All values below come from MACE-MPA-0 calculations in MACE and give the surface energy and mean nearest-neighbour distance of 16 films with (110) faces.

| crystal | crystal structure | film | surface energy (J/m²) | mean nearest-neighbour distance (Å) |
|---|---|---|---|---|
| TiC(110) | rock salt | 7.7 Å | 3.5 | 2.08 |
| Co(110) | fcc | 3.7 Å | 2.6 | 2.37 |
| Fe3Si(110) | Fm-3m | 5.9 Å | 2.2 | 2.42 |
| NiCuRu(110) | I4mm | 3.7 Å | 2.0 | 2.43 |
| Al5NiPt2Ru2(110) | P4mm | 4.4 Å | 1.6 | 2.54 |
| TiCuRuW(110) | P4mm | 8.8 Å | 1.8 | 2.55 |
| Fe3Sn(110) | Fm-3m | 6.3 Å | 1.4 | 2.57 |
| AlRu(110) | CsCl type | 8.4 Å | 2.3 | 2.59 |
| Na2LiGaAs2(110) | Cmce | 4.6 Å | 0.5 | 2.64 |
| NbAlRu2(110) | P4/mmm | 11.0 Å | 2.1 | 2.64 |
| InRh(110) | CsCl type | 6.8 Å | 1.1 | 2.76 |
| Au(110) | bcc | 9.3 Å | 0.7 | 2.86 |
| YCu(110) | CsCl type | 14.8 Å | 1.0 | 2.89 |
| AgAu(110) | P4/mmm | 6.2 Å | 0.8 | 2.92 |
| CdTe(110) | rock salt | 12.9 Å | 0.2 | 2.93 |
| Sn(110) | I4_1/amd | 12.6 Å | 0.5 | 3.04 |

As a rule, where the surface energy is higher, the mean nearest-neighbour distance is smaller. Exceptions exist, among them YCu(110) and Na2LiGaAs2(110). The surface energy of YCu(110) is higher (1.0 J/m² versus 0.5 J/m²), while its mean nearest-neighbour distance is larger (2.89 Å versus 2.64 Å).

Compare also AlRu(110) with NiCuRu(110): the higher surface energy belongs to AlRu(110) at 2.3 J/m², against 2.0 J/m² for NiCuRu(110), yet AlRu(110) has the larger mean nearest-neighbour distance, 2.59 Å against 2.43 Å. The mean nearest-neighbour distance ranges from 2.08 Å for TiC(110) to 3.04 Å for Sn(110).